Calculated values: lattice parameter a, band gap and lattice parameter b of crystals of space group P2

The following table gives calculated lattice parameter a, band gap and lattice parameter b for 12 crystals of space group P2. The calculations used PBE as implemented in SIESTA.

```
crystal      a (Å)  band gap (eV)  b (Å)
ZrHfTiWSi8  6.0841          0.000  4.911
ZrHf2GeO8   5.5738          3.413  5.583
LuTa2AlO8   4.7955          3.609  5.690
GeSn3O8     4.7648          0.539  5.748
LaScTa2O8   5.1392          3.875  5.770
MgZnW2O8    4.7536          2.979  5.785
InCuW2O8    4.8795          0.569  5.897
CaZnW2O8    4.9841          3.139  5.956
ZrSiGeO6    5.3609          4.309  6.185
TaVMoSi6    4.6730          0.000  6.503
NbVWSi6     4.6767          0.000  6.505
TiTaVSi6    4.6933          0.000  6.529
```

Of all entries, the largest lattice parameter a belongs to ZrHfTiWSi8 (6.0841 Å) and the smallest lattice parameter a to TaVMoSi6 (4.6730 Å). On the whole, the lattice parameter a falls as the lattice parameter b rises, though the trend admits exceptions. Take ZrSiGeO6 and GeSn3O8. The lattice parameter b of ZrSiGeO6 is larger, 6.185 Å against 5.748 Å, but its lattice parameter a, 5.3609 Å, is larger than that of GeSn3O8, 4.7648 Å. Of the entries, 3 contain zirconium. Their lattice parameter a averages 5.6729 Å, against 4.8177 Å for the others.